The following table gives density, mean nearest-neighbour distance and band gap for 11 crystals that contain oxygen. The values were obtained from optB88-vdW calculations performed with VASP. The values of mean atomic mass derive from the composition, not from the calculations.

| crystal | structure | density (g/cm³) | mean nearest-neighbour distance (Å) | band gap (eV) | mean atomic mass (u) |
|---|---|---|---|---|---|
| CO2 | Pbcn | 1.763 | 1.173 | 6.5 | 15 |
| YPO4 | I4_1/amd | 4.225 | 1.677 | 6.0 | 31 |
| Al2O3 | R-3c | 3.901 | 1.867 | 6.1 | 20 |
| MgSb2O6 | C2/m | 5.326 | 1.957 | 1.1 | 40 |
| MgCo3O4 | P4/mmm | 5.934 | 2.083 | 0.0 | 33 |
| SrNiO2 | P4/mmm | 5.699 | 2.094 | 0.0 | 45 |
| SrCrO2 | P4/mmm | 5.217 | 2.137 | 0.0 | 43 |
| BaSrZrTiO6 | F-43m | 5.642 | 2.172 | 2.4 | 46 |
| CaZrO3 | cubic perovskite | 4.245 | 2.233 | 3.4 | 36 |
| CdO | rock salt | 7.912 | 2.380 | 0.0 | 64 |
| Zr2SO | P-6m2 | 6.332 | 2.463 | 0.0 | 58 |

A higher density is, for the most part, accompanied by a smaller band gap. BaSrZrTiO6 and SrCrO2 run against this tendency. The density of BaSrZrTiO6 is higher (5.642 g/cm³ against 5.217 g/cm³), yet its band gap is larger (2.4 eV against 0.0 eV).